What follows is a table of 11 crystals of space group P4/mmm. The elastic constant C11, elastic constant C12 and volume per atom given for each were calculated in UPET with PET-OMAD-S.

```
crystal     C11 (GPa)  C12 (GPa)  volume per atom (Å³)
TaNbW2            304      183.3                 16.53
ZrTiC2            416      167.3                 11.41
NiCu2Hg           189      134.7                 13.09
TiTaNbAl5         176      114.2                 15.99
NbAlRh2           338      112.4                 14.25
Sr2ScVO6          304       88.0                 12.19
BaSrZr2O6         314       76.0                 14.35
Li4BN2Cl           73       34.7                 16.77
SrLi4Se2I2         43       19.4                 27.33
Zn4HgAs3           82       15.5                 19.65
SnSF2             182        1.9                 20.90
```

The elastic constant C11 tends to run against the volume per atom. Crystals whose volume per atom is larger mostly show a lower elastic constant C11, though not in every case. Exceptions exist, and NbAlRh2 and Sr2ScVO6 provide one. Although NbAlRh2 has the larger volume per atom of the two, 14.25 Å³ against 12.19 Å³, its elastic constant C11 of 338 GPa is higher than that of Sr2ScVO6, 304 GPa. In volume per atom, TaNbW2 and Li4BN2Cl are almost alike, at 16.53 Å³ and 16.77 Å³. In elastic constant C11 they are not: TaNbW2 has 304 GPa, Li4BN2Cl has 73 GPa.